### Crystals that contain platinum: calculated degree of spin polarisation near the Fermi level, Fermi velocity, formation energy and density of states near the Fermi level

We calculated the degree of spin polarisation near the Fermi level, Fermi velocity, formation energy and density of states near the Fermi level for 6 crystals that contain platinum and collected the results in the table below. The method was LDA, and the program was GPAW.

```
crystal    structure  degree of spin polarisation (%)  mean Fermi velocity (×10⁵ m/s)  formation energy (eV/atom)  DOS within 0.2 eV of the Fermi level (states/eV per atom)
NiPt            R-3m                             57.8                            3.31                      −0.021                                                       1.53
FePt       CsCl type                             79.7                            2.98                       0.063                                                       1.48
Co3Pt     Cu3Au type                             50.2                            3.25                      −0.023                                                       1.27
VGaPt2       Heusler                             41.6                            2.56                      −0.369                                                       1.20
CoPt       NiAs type                             61.8                            3.62                       0.018                                                       1.02
TaMnAlPt       F-43m                             10.1                            2.54                      −0.401                                                       0.93
```

Of all the crystals, FePt had the highest degree of spin polarisation near the Fermi level (79.7 %), while TaMnAlPt had the lowest (10.1 %). Here the degree of spin polarisation near the Fermi level and the formation energy gave the same ranking. Every crystal held the same place in both orders.